For 10 crystals that contain lithium, the formation energy, bulk modulus and minimum direct gap given here were computed at the PBE+D3(BJ) level using VASP 6.6.1. The mean atomic mass is not a calculated result but follows directly from the chemical formula.

```
crystal	structure	formation energy (eV/atom)	bulk modulus (GPa)	minimum direct gap (eV)	mean atomic mass (u)
LiBiI4	C2/m	-1.01	14.86	2.034	120.59
LiBiBr4	C2/m	-1.22	15.05	2.553	89.26
LiBiCl4	C2/m	-1.35	15.55	3.059	59.62
LiAsBr4	C2/m	-1.01	17.14	2.189	66.91
LiAsI4	C2/m	-0.83	17.30	1.481	98.24
LiHO	P4/nmm	-1.62	27.86	4.373	7.98
LiHO	R3m	-1.58	53.47	4.959	7.98
LiBiSO	P4/nmm	-1.25	73.88	1.622	65.99
LiMgF3	cubic perovskite	-3.14	76.56	6.451	17.65
Li2MgO2	P-3m1	-2.33	118.78	5.241	14.04
```

Among the crystals listed, Li2MgO2 has the highest bulk modulus, at 118.78 GPa, while LiBiI4 has the lowest, at 14.86 GPa. A higher formation energy usually goes with a lower bulk modulus in this table. One departure concerns LiAsI4 and LiBiBr4. The formation energy is -0.83 eV/atom for LiAsI4 and -1.22 eV/atom for LiBiBr4, while the bulk modulus is 17.30 GPa and 15.05 GPa respectively, so the bulk modulus of LiAsI4 is higher despite the higher formation energy.